# Summary of density, maximum atomic spin moment and mean nearest-neighbour distance for crystals that contain molybdenum

For 10 crystals that contain molybdenum, the density, maximum atomic spin moment and mean nearest-neighbour distance were calculated with PBEsol in Quantum ESPRESSO. The results are given in the following table.

| crystal | structure | density (g/cm³) | max. spin moment of an atom (μB) | mean nearest-neighbour distance (Å) |
|---|---|---|---|---|
| V2WMoO10 | P-4 | 4.794 | 0.55 | 1.73 |
| Sr2NiMoO6 | Fm-3m | 5.951 | 1.57 | 2.09 |
| La2CdMoO6 | R-3 | 7.071 | 0.94 | 2.10 |
| Sr2TiMoO6 | I4/m | 5.721 | 0.00 | 2.11 |
| K3MoF6 | Fm-3m | 3.007 | 1.62 | 2.31 |
| AlMo4S8 | F-43m | 4.923 | 0.08 | 2.31 |
| MnMo3P4 | P-6m2 | 7.188 | 0.63 | 2.37 |
| V2MoSe6 | P4_2/mnm | 6.187 | 0.27 | 2.38 |
| NbCo10Mo | R-3 | 9.648 | 1.26 | 2.44 |
| K2MoCl6 | Fm-3m | 2.792 | 1.27 | 2.60 |

The maximum atomic spin moment ranges from 0.00 μB for Sr2TiMoO6 to 1.62 μB for K3MoF6. Within this set of crystals, the density shows no evident dependence on the maximum atomic spin moment. For NbCo10Mo and K2MoCl6, the maximum atomic spin moment differs only slightly (1.26 μB against 1.27 μB), whereas the density differs markedly (9.648 g/cm³ against 2.792 g/cm³).